Results for crystals of two elements: density and band gap

For 9 crystals of two elements, the density and band gap were calculated in VASP 6.6.1 with HSE06, and the table collects the results.

\begin{tabular}{lrrr}
\hline
crystal & structure & density (g/cm³) & band gap (eV) \\
\hline
HfPd3 & Cu3Au type & 13.17 & 0.00 \\
Ga2Ru & Fddd & 9.53 & 0.59 \\
SrPb3 & Cu3Au type & 9.43 & 0.00 \\
ZrN & rock salt & 7.36 & 0.00 \\
TlCl & rock salt & 5.77 & 3.33 \\
Ge3N4 & P6\_3/m & 5.30 & 3.84 \\
CaF2 & fluorite & 3.16 & 9.31 \\
MgC2 & P4\_2/mnm & 2.11 & 3.79 \\
LiN3 & C2/m & 1.85 & 5.03 \\
\hline
\end{tabular}

Of all entries, the density was highest for HfPd3 (13.17 g/cm³) and lowest for LiN3 (1.85 g/cm³). As a tendency, crystals with a higher density showed a smaller band gap. This did not hold for Ga2Ru and ZrN. Ga2Ru had a higher density (9.53 g/cm³, against 7.36 g/cm³ for ZrN), and yet its band gap was larger: 0.59 eV against 0.00 eV.